**Table of mean nearest-neighbour distance and work function for films with (001) faces**

This step of the workflow collects the mean nearest-neighbour distance and work function of 14 films with (001) faces, each calculated with PBEsol using VASP.

| crystal | crystal structure | film | mean nearest-neighbour distance (Å) | work function (eV) |
|---|---|---|---|---|
| NiS(001) | rock salt | 11.6 Å | 2.2291 | 5.25 |
| Ni2Si(001) | Pnma | 14.0 Å | 2.2902 | 4.58 |
| Pt2Mo(001) | Immm | 8.3 Å | 2.6862 | 5.54 |
| IrGe(001) | Pnma | 9.4 Å | 2.4558 | 4.64 |
| TiWSi(001) | – | 7 Å, W at the surface | 2.5591 | 4.98 |
| Co2C(001) | Pnnm | 11.4 Å | 1.8524 | 5.20 |
| RuO2(001) | – | 8 Å, Ru at the surface | 1.8804 | 4.36 |
| SrCaVO4(001) | – | 13 Å, Ca at the surface | 2.0758 | 2.59 |
| MgAlPt2(001) | P2_1 | 5.0 Å | 2.5695 | 4.15 |
| Ta4GaSe8(001) | F-43m | 5.2 Å | 2.5167 | 4.68 |
| Co2SiGe(001) | P2_1 | 9.0 Å | 2.2735 | 4.62 |
| Mg2Zn(001) | C2/m | 14.2 Å | 2.7488 | 3.53 |
| AlPt(001) | P2_13 | 7.3 Å | 2.5230 | 4.61 |
| Nb3Zn2(001) | – | 8 Å, Zn at the surface | 2.7810 | 4.52 |

Looking at the work function column, Pt2Mo(001) comes out on top with 5.54 eV and SrCaVO4(001) at the bottom with 2.59 eV. There is no clear connection here between the work function and the mean nearest-neighbour distance.